**Substitution energy, change in volume per atom, maximum atomic spin moment and gap between filled and empty levels of point defects in crystals that contain strontium, calculated values**

The table below gives the substitution energy, change in volume per atom, maximum atomic spin moment and gap between filled and empty levels of 12 point defects in crystals that contain strontium, all calculated with r2SCAN+rVV10 in the unnamed code.

\begin{tabular}{lrrrrrr}
\hline
crystal & crystal structure & defect & substitution energy (eV) & change in volume (\%) & max. spin moment of an atom (μB) & gap between filled and empty levels (eV) \\
\hline
Sr2SnO4 & Cmce & In-doped, cell of 28 atoms & 2.69 & 1.065 & 0.2 & 0.000 \\
SrAgBiSe3 & P2\_1/m & Sn-doped, cell of 24 atoms & 0.44 & -0.812 & 0.2 & 0.000 \\
SrAlGaS4 & P4/nbm & Hg-doped, cell of 28 atoms & 4.70 & 0.510 & 0.1 & 0.000 \\
SrTiO3 & cubic perovskite & Ir-doped, cell of 40 atoms & 8.22 & 0.273 & 0.5 & 0.000 \\
SrSnB2O6 & R-3 & In-doped, cell of 40 atoms & 2.48 & 1.149 & 0.1 & 0.000 \\
Sr3V2O8 & R-3m & Hf-doped, cell of 26 atoms & 2.33 & 3.634 & 0.2 & 0.079 \\
SrSc2O4 & Cmcm & Pb-doped, cell of 42 atoms & 7.94 & 2.188 & 0.2 & 0.264 \\
SrLu2O4 & Cmcm & In-doped, cell of 28 atoms & 4.84 & 0.011 & 0.2 & 0.413 \\
Sr4SnO6 & R-3c & Bi-doped, cell of 44 atoms & 3.26 & 1.661 & 0.1 & 0.456 \\
SrHBr & P4/nmm & Te-doped, cell of 48 atoms & 3.31 & 1.173 & 0.5 & 0.705 \\
Sr3Ti2O7 & I4/mmm & P-doped, cell of 48 atoms & 8.17 & 3.297 & 0.4 & 0.774 \\
SrBi2O4 & C2/m & P-doped, cell of 28 atoms & 4.94 & 10.662 & 0.5 & 0.781 \\
\hline
\end{tabular}

As a tendency, a larger gap between filled and empty levels goes with a larger change in volume per atom. Not every pair follows the tendency. In-doped SrLu2O4 has a larger gap between filled and empty levels than In-doped SrSnB2O6 (0.413 eV against 0.000 eV), yet its change in volume per atom of 0.011 % is smaller than the 1.149 % of In-doped SrSnB2O6. For P-doped Sr3Ti2O7 and P-doped SrBi2O4, the gap between filled and empty levels hardly differs (0.774 eV, 0.781 eV), while the change in volume per atom does (3.297 %, 10.662 %). These are neutral defects. The reference for the exchanged atoms is the pure elements.